The table below lists the gap between filled and empty levels and maximum atomic spin moment of 7 gallium-doped crystals that contain oxygen. All values were calculated with HSE06 in VASP 6.6.1. For the relaxation of the crystal structures, which was done before these calculations, PBE had been used.

\begin{tabular}{lrrrr}
\hline
crystal & crystal structure & defect & gap between filled and empty levels (eV) & max. spin moment of an atom (μB) \\
\hline
SiO2 & I-42d & Ga-doped, +1\% biaxial strain in the (001) plane, cell of 24 atoms & 0.00 & 0.17 \\
Si2SnO6 & C2 & Ga-doped, cell of 36 atoms & 0.00 & 0.17 \\
Zn2SiO4 & I-42d & Ga-doped, cell of 28 atoms & 0.00 & 0.18 \\
Si2N2O & Cmc2\_1 & Ga-doped, cell of 30 atoms & 0.23 & 0.23 \\
SiGeO4 & Pnc2 & Ga-doped, cell of 24 atoms & 0.25 & 0.25 \\
Si2GeO6 & C2 & Ga-doped, cell of 36 atoms & 0.35 & 0.24 \\
SnSiO4 & C222\_1 & Ga-doped, cell of 24 atoms & 0.65 & 0.22 \\
\hline
\end{tabular}

When the crystals are compared in pairs, the one with the larger gap between filled and empty levels usually also has the larger maximum atomic spin moment. Not all crystals follow the trend, as Ga-doped SnSiO4 and Ga-doped SiGeO4 show. The gap between filled and empty levels is larger for Ga-doped SnSiO4 (0.65 eV versus 0.25 eV), but the maximum atomic spin moment of Ga-doped SnSiO4, 0.22 μB, is smaller than that of Ga-doped SiGeO4, 0.25 μB.